This section treats 19 crystals of space group F-43m. The table gives their volume per atom and transverse speed of sound, each computed with PBEsol in VASP 6.6.1.

| crystal | volume per atom (Å³) | transverse speed of sound (km/s) |
|---|---|---|
| CsRbSnCl6 | 29.69 | 1.39 |
| PtTeS | 24.64 | 1.67 |
| SiPb6O8 | 19.70 | 1.66 |
| ZnSO4 | 19.68 | 1.99 |
| LuYCuOs | 18.75 | 2.10 |
| TiTaW2 | 16.06 | 2.30 |
| TaRuW2 | 15.58 | 2.67 |
| Li2CuSn | 15.01 | 2.60 |
| Li2InNi | 14.34 | 2.33 |
| BaTaSbO6 | 13.93 | 4.09 |
| BaSrTiSnO6 | 13.00 | 4.02 |
| Cd4SiSnO8 | 12.85 | 2.41 |
| ZnCoRuGe | 12.35 | 2.90 |
| MnCoIrSi | 12.16 | 2.77 |
| TiGaFeCo | 11.76 | 3.89 |
| HfZn4SnO8 | 11.55 | 2.61 |
| BaCaAlRuO6 | 11.47 | 4.18 |
| BeFeCoSi | 9.39 | 4.75 |
| MgZnFeH6 | 6.76 | 3.47 |

Crystals with a higher transverse speed of sound mostly have a smaller volume per atom. One exception concerns BaTaSbO6 and HfZn4SnO8: BaTaSbO6 has the higher transverse speed of sound, 4.09 km/s compared with 2.61 km/s, but its volume per atom, 13.93 Å³, is larger than the 11.55 Å³ of HfZn4SnO8.